**Results for crystals of space group P4/mmm: volume per atom, density of states near the Fermi level and formation energy**

We calculated the volume per atom, density of states near the Fermi level and formation energy of 9 crystals of space group P4/mmm with RPBE, using VASP. The results are collected in the table.

| crystal | volume per atom (Å³) | DOS within 0.2 eV of the Fermi level (states/eV per atom) | formation energy (eV/atom) |
|---|---|---|---|
| GaInSe2 | 24.694 | 0.4 | -0.3289 |
| GaInTe2 | 29.832 | 0.5 | -0.2355 |
| PtIrSi2 | 14.202 | 0.7 | -0.2151 |
| Ti2Al5W | 16.061 | 0.6 | -0.2719 |
| Ti2AuPt | 16.620 | 1.3 | -0.6077 |
| Al2PtIr | 14.504 | 0.2 | -0.9334 |
| Ti2CoPt | 14.896 | 1.4 | -0.5631 |
| Ti2TaAl5 | 16.496 | 0.5 | -0.3490 |
| Ti2NbAl5 | 16.479 | 0.5 | -0.3789 |

The volume per atom ranged from 14.202 Å³ for PtIrSi2 to 29.832 Å³ for GaInTe2. In this table, the density of states near the Fermi level and the volume per atom showed no clear relation to each other. Averaged over the 4 crystals that contain platinum, the volume per atom was 15.056 Å³. For the remaining crystals the mean was 20.712 Å³.